Using r2SCAN in the unnamed plane-wave code, the longitudinal speed of sound, shear modulus and bulk modulus were calculated for 11 crystals of three elements, and the results are tabulated below.

| crystal | structure | longitudinal speed of sound (km/s) | shear modulus (GPa) | bulk modulus (GPa) |
|---|---|---|---|---|
| CuAuSn2 | P-3m1 | 3.636 | 32.1 | 89.6 |
| BaCd2As2 | P-3m1 | 3.829 | 29.8 | 50.3 |
| ZnCdAs4 | F222 | 3.872 | 26.8 | 49.0 |
| Cd2SO | P4/mmm | 4.876 | 43.6 | 102.5 |
| Ta3Ru2W | P4/mmm | 4.967 | 96.7 | 265.2 |
| ZnBe3Se4 | P-43m | 5.505 | 47.1 | 75.7 |
| Ti2Ni3S2 | R-3m | 6.012 | 58.4 | 136.7 |
| BaTaO3 | cubic perovskite | 6.066 | 98.2 | 195.8 |
| GaNi5P | P4/mmm | 6.398 | 99.7 | 207.2 |
| Al3CoCu | P3m1 | 7.317 | 93.5 | 136.1 |
| TiBeCo2 | Heusler | 7.426 | 126.0 | 207.8 |

On the whole, the longitudinal speed of sound rises with the shear modulus. Compare CuAuSn2 with ZnCdAs4: the shear modulus is 32.1 GPa against 26.8 GPa, so higher for CuAuSn2, while the longitudinal speed of sound of CuAuSn2 is lower, 3.636 km/s against 3.872 km/s. The mean longitudinal speed of sound is 4.192 km/s over the 3 crystals that contain cadmium and 5.916 km/s over the remainder. The highest longitudinal speed of sound belongs to TiBeCo2 and the lowest longitudinal speed of sound to CuAuSn2.